The table lists formation energy, Poisson's ratio and Debye temperature for 12 crystals that contain tellurium. All values were calculated with PBE in VASP. Whether each crystal can be made is not shown here. Some are purely hypothetical.

```
crystal             formation energy (eV/atom)  Poisson's ratio  elastic Debye temperature (K)
ZnGaInTe4 (I-4)                        -0.3767            0.248                          177.1
Zn2Be2TeSe3 (Pmm2)                     -0.6196            0.261                          315.2
Zn4CdTeS4 (R3m)                        -0.6471            0.310                          276.4
Zn2HgTe2Se (I-4m2)                     -0.4033            0.315                          185.4
Zn2Hg3Te4Se (Cm)                       -0.2889            0.319                          160.6
Zn2CdTeS2 (Imm2)                       -0.5950            0.323                          242.4
CdPbTeSe (R3m)                         -0.4181            0.326                          171.4
CdHg4Te5 (I-4m2)                       -0.2185            0.332                          136.4
HgCdTe2 (R3m)                          -0.3091            0.333                          142.9
MgCd3Te2S2 (P3m1)                      -0.6771            0.341                          191.5
Cd2TeSe (P-4m2)                        -0.5270            0.343                          167.6
SrLi3AlTe4 (P-43m)                     -0.7950            0.358                          168.6
```

No crystal here exceeds Zn2Be2TeSe3 in Debye temperature, at 315.2 K. None falls below CdHg4Te5, at 136.4 K. Sorting by formation energy roughly reverses the order by Debye temperature. The crystals with a higher formation energy mostly show a lower Debye temperature. Compare Zn2CdTeS2 with SrLi3AlTe4. The formation energy of Zn2CdTeS2 is higher, at -0.5950 eV/atom against -0.7950 eV/atom. The Debye temperature of Zn2CdTeS2 is higher, at 242.4 K against 168.6 K. This breaks the trend. Another departure involves ZnGaInTe4 and Cd2TeSe. With -0.3767 eV/atom, ZnGaInTe4 exceeds the -0.5270 eV/atom of Cd2TeSe in formation energy. The Debye temperature of ZnGaInTe4 still does not follow. At 177.1 K, it is higher than the 167.6 K of Cd2TeSe. Split the table by whether the crystals contain zinc. The 6 that do average 226.2 K in Debye temperature. The rest average 163.1 K.